**Table of minimum direct gap, ionisation energy and electron affinity, films with (001) faces that contain silicon**

Below are 14 films with (001) faces that contain silicon with their minimum direct gap, ionisation energy and electron affinity. Each value was computed in GPAW 26.7.0 at the HSE06@PBE level. Structures come from an earlier relaxation with PBEsol.

| crystal | crystal structure | film | minimum direct gap (eV) | ionisation energy (eV) | electron affinity (eV) |
|---|---|---|---|---|---|
| BaSiN2(001) | Cmce | 3.8 Å | 2.4 | 3.66 | 1.256 |
| SrCaSi(001) | Pnma | 18.0 Å | 0.6 | 2.66 | 2.018 |
| Al2SiO5(001) | Cmcm | 9.1 Å | 7.3 | 9.34 | 2.227 |
| ZrSiO4(001) | – | 13 Å, O at the surface | 6.3 | 8.72 | 2.449 |
| Si2Te3O10(001) | – | 9 Å, Si at the surface | 5.0 | 7.62 | 2.692 |
| Si(001) | C2/m | 4.7 Å, H-capped | 2.8 | 5.69 | 3.083 |
| SiGeN2O(001) | P2_1 | 19.3 Å | 4.5 | 7.47 | 3.205 |
| SiGe(001) | C2/c | 13.9 Å, H-capped | 1.6 | 5.04 | 3.472 |
| Zr5Si5Se4O16(001) | – | 13 Å, Se at the surface | 1.8 | 5.02 | 3.646 |
| Si5S2O8(001) | – | 9 Å, S at the surface | 4.2 | 7.91 | 3.711 |
| SiO2(001) | P4_12_12 | 8.7 Å | 5.5 | 9.50 | 4.018 |
| Zr3Si3S4O8(001) | – | 8 Å, S at the surface | 2.9 | 6.48 | 4.058 |
| Si3GeO8(001) | Immm | 9.1 Å | 4.2 | 8.83 | 4.738 |
| SiGeO4(001) | P-42_1m | 11.2 Å | 2.9 | 7.80 | 4.912 |

A higher ionisation energy usually goes with a larger minimum direct gap in this table. Si3GeO8(001) goes against this. Its ionisation energy is higher than that of Si2Te3O10(001) (8.83 eV against 7.62 eV). Yet its minimum direct gap is smaller (4.2 eV against 5.0 eV). Top of the range in minimum direct gap: Al2SiO5(001), 7.3 eV. Bottom: SrCaSi(001), 0.6 eV.